# Crystals that contain silicon: computed minimum direct gaps

Below are the minimum direct gaps of 17 crystals that contain silicon. These were computed, not measured. We used MS2 as run in GPAW. The crystal structures had been relaxed with PBE before these calculations. Unlike the other columns, the mean atomic mass was not computed. It was derived from the formula.

```
crystal      structure  mean atomic mass (u)  minimum direct gap (eV)
SiCO4               C2                  17.3                    6.725
SiO2            P6_422                  20.0                    6.142
SiO2          P4_12_12                  20.0                    5.931
Si3N4           P6_3/m                  20.0                    4.916
Si3N4            Fd-3m                  20.0                    3.785
SiC             P6_3mc                  20.0                    3.411
SiGeO4             I-4                  27.5                    5.085
SiGeO4            Cmmm                  27.5                    3.098
SnSiO4              C2                  35.1                    3.269
SnSiO4            Cmmm                  35.1                    2.232
ZrHfSi2O8          I-4                  37.8                    4.808
FeSi             P2_13                  42.0                    0.628
Si2Ge             C2/m                  42.9                    1.502
HfSiO4            Cmmm                  45.1                    2.136
SiGe       zinc blende                  50.4                    2.250
K2CdSiSe4          I-4                  66.8                    2.509
SiSn          wurtzite                  73.4                    0.569
```

Of all the crystals, SiCO4 reached the largest minimum direct gap: 6.725 eV. SiSn had the smallest minimum direct gap: 0.569 eV. A larger minimum direct gap generally went with a lower mean atomic mass. This was a tendency, not a strict rule.

K2CdSiSe4 went against this. Its minimum direct gap was larger than that of FeSi (2.509 eV against 0.628 eV). Yet its mean atomic mass was higher: 66.8 u against 42.0 u. Among the crystals that contain oxygen, 9 in all, the minimum direct gap averaged 4.381 eV. The remaining crystals averaged 2.446 eV.